## Calculated minimum direct gaps of crystals that contain indium

For 12 crystals that contain indium, the minimum direct gaps were computed with PW91 using FLEUR MaX-R8.1, and the results are given in the table. Before these calculations, all structures had been relaxed using PBE. As a quantity determined by the formula, the mean atomic mass is not among the calculated results.

```json
[
  {"crystal": "Al3InO6", "structure": "R3", "mean atomic mass (u)": 29.18, "minimum direct gap (eV)": 3.6},
  {"crystal": "InBN2", "structure": "P-4m2", "mean atomic mass (u)": 38.41, "minimum direct gap (eV)": 0.7},
  {"crystal": "Al2InP2N", "structure": "I-4m2", "mean atomic mass (u)": 40.79, "minimum direct gap (eV)": 0.3},
  {"crystal": "Sc2InN3", "structure": "P-3m1", "mean atomic mass (u)": 41.13, "minimum direct gap (eV)": 2.1},
  {"crystal": "AlInCu2O4", "structure": "P-3m1", "mean atomic mass (u)": 41.61, "minimum direct gap (eV)": 1.2},
  {"crystal": "InAlN2", "structure": "I-42d", "mean atomic mass (u)": 42.45, "minimum direct gap (eV)": 1.3},
  {"crystal": "Sc4In3N7", "structure": "R3m", "mean atomic mass (u)": 44.45, "minimum direct gap (eV)": 1.4},
  {"crystal": "ScInN2", "structure": "R-3m", "mean atomic mass (u)": 46.95, "minimum direct gap (eV)": 1.4},
  {"crystal": "ScInN2", "structure": "I-42d", "mean atomic mass (u)": 46.95, "minimum direct gap (eV)": 2.3},
  {"crystal": "YScInN3", "structure": "P3m1", "mean atomic mass (u)": 48.45, "minimum direct gap (eV)": 2.1},
  {"crystal": "Y2GaInN4", "structure": "P-42m", "mean atomic mass (u)": 52.30, "minimum direct gap (eV)": 0.5},
  {"crystal": "In2O3", "structure": "Ia-3", "mean atomic mass (u)": 55.53, "minimum direct gap (eV)": 1.0}
]
```

Values of the minimum direct gap extend from 3.6 eV in the case of Al3InO6 to 0.3 eV in the case of Al2InP2N. The minimum direct gap and the mean atomic mass of these crystals show no evident connection.

Calculations of this kind do not show whether all of these crystals can be made, and some of them exist only on paper.